**Lattice parameter a, lattice parameter b and density for crystals of space group Pc that contain oxygen**

Below are the lattice parameter a, lattice parameter b and density of 6 crystals of space group Pc that contain oxygen, each obtained from a PET-OMAD-S calculation in UPET 0.3.1.

| crystal | a (Å) | b (Å) | density (g/cm³) |
|---|---|---|---|
| WMoO4 | 5.565 | 4.87 | 8.668 |
| SrCaZnWO6 | 5.500 | 5.61 | 6.541 |
| SnSiO4 | 5.244 | 5.30 | 3.386 |
| HfWO4 | 4.980 | 5.05 | 10.953 |
| ZrTiO4 | 4.950 | 4.95 | 5.194 |
| HfTiO4 | 4.929 | 4.94 | 7.531 |

Of all entries, WMoO4 shows the largest lattice parameter a (5.565 Å) and HfTiO4 the smallest lattice parameter a (4.929 Å). No trend links the lattice parameter b to the lattice parameter a among the listed crystals. Mean lattice parameter a: 5.348 Å for the 3 crystals that contain tungsten, 5.041 Å for the rest.